### Calculated elastic constant C44 and bulk modulus of crystals that contain tin

We calculated the elastic constant C44 and bulk modulus of 10 crystals that contain tin with SevenNet-0, using SevenNet, and the results are collected in the following table.

```
crystal	structure	C44 (GPa)	bulk modulus (GPa)
SrSnO3	cubic perovskite	72	137.1
Ni2CuAg3Sn2	P-4m2	16	102.8
BaHfSnPbO6	P4/mmm	72	152.8
GeSn4C3	P-43m	40	104.0
Mg2HfSnO6	R3	83	156.4
Na2Sn2O3	R-3m	7	27.8
CaSn2PbO6	P4/mmm	68	152.1
Ba6SnPbO2	Fm-3m	17	42.2
Si3Sn	R3m	22	62.3
Ca6GeSnO2	P4/mmm	34	55.9
```

The data suggest that the bulk modulus is generally higher in crystals whose elastic constant C44 is higher. One departure from the trend involves Ca6GeSnO2 and Ni2CuAg3Sn2: Ca6GeSnO2 has the higher elastic constant C44 of the two (34 GPa versus 16 GPa) but the lower bulk modulus (55.9 GPa versus 102.8 GPa). Among the crystals considered, Mg2HfSnO6 has the highest bulk modulus (156.4 GPa) and Na2Sn2O3 the lowest (27.8 GPa).